Computed minimum direct gap and effective hole mass of crystals that contain zirconium

This page collects 13 crystals that contain zirconium together with their minimum direct gap and effective hole mass, which we calculated with rev-vdW-DF2 using CP2K. The mean atomic mass is not a result of the calculations but follows directly from the chemical formula.

```
crystal     structure  minimum direct gap (eV)  mean atomic mass (u)  hole mass (mₑ)
ZrSiC2            R3m                     0.97                 35.83            0.75
ZrSiGe4N8        C2/m                     0.64                 37.28            0.36
CeZr3O8          Amm2                     2.11                 45.15            1.96
LaZrNO2    I2_12_12_1                     2.48                 55.23            1.22
ZrSn2S6         P-3m1                     1.41                 57.89            0.77
ZrTiPb2O6        P4mm                     2.77                 64.95            0.55
ZrPtS4           P2/m                     0.83                 69.09            0.55
ZrHf2S6         P-3m1                     1.49                 71.17            0.65
ZrPt2SnS8          P2                     1.19                 71.38            0.93
ZrHf3S8          C2/m                     0.88                 73.60            0.65
ZrIN             R-3m                     1.81                 77.38            0.67
ZrPtSe2S2        P2/m                     0.62                 84.73            0.51
ZrHfSe4          P2/c                     0.52                 97.60            0.29
```

The largest effective hole mass in the table belongs to CeZr3O8 (1.96 mₑ), and the smallest to ZrHfSe4 (0.29 mₑ). Sorting the table by minimum direct gap shows the effective hole mass mostly rising with it, so crystals with a larger minimum direct gap usually have a larger effective hole mass.

One exception to this is ZrTiPb2O6, which has a larger minimum direct gap than ZrPt2SnS8 (2.77 eV against 1.19 eV), yet its effective hole mass of 0.55 mₑ is smaller than the 0.93 mₑ of ZrPt2SnS8. Splitting the table helps here: the 3 crystals that contain oxygen reach a mean effective hole mass of 1.24 mₑ, and the remaining ones 0.61 mₑ.